Below are 8 point defects in crystals that contain germanium with their distance to the site's neighbours, density of states near the Fermi level and change in volume per atom. Each value was calculated in CP2K 2026.2 with PBE.

| crystal | crystal structure | defect | mean distance to neighbours (Å) | DOS within 0.4 eV of the Fermi level (states/eV per atom) | change in volume (%) |
|---|---|---|---|---|---|
| SiGeSn2 | R3m | 14.3% Sb | 2.8244 | 0.2 | 2.280 |
| MoGe2 | Pnma | 25% W | 2.6998 | 0.2 | -0.016 |
| SiGe2Sn | P3m1 | Al-doped, cell of 36 atoms | 2.5460 | 0.1 | 0.274 |
| Ge7Pb | P3m1 | Al-doped, cell of 32 atoms | 2.5039 | 0.1 | -0.162 |
| Ge | Ia-3 | Si-doped, cell of 32 atoms | 2.4668 | 0.2 | -0.630 |
| Si7Ge | R3 | Al-doped, −1.5% biaxial strain in the (0001) plane, cell of 32 atoms | 2.4607 | 0.1 | -0.033 |
| Si3Ge2C | Imm2 | 10% P | 2.3445 | 0.1 | -1.001 |
| Si7Ge3C4 | Imm2 | 12.5% N | 1.9292 | 0.1 | -1.238 |

Among these crystals, the distance to the site's neighbours of SiGeSn2 with 14.3% Sb is largest, at 2.8244 Å. The distance to the site's neighbours of Si7Ge3C4 with 12.5% N is smallest, at 1.9292 Å. As a rule of thumb, a larger change in volume per atom comes with a larger distance to the site's neighbours in this table. Some crystals do not follow it. Compare Al-doped SiGe2Sn and MoGe2 with 25% W. Al-doped SiGe2Sn has the larger change in volume per atom, 0.274 % against -0.016 %. But its distance to the site's neighbours is smaller, 2.5460 Å against 2.6998 Å.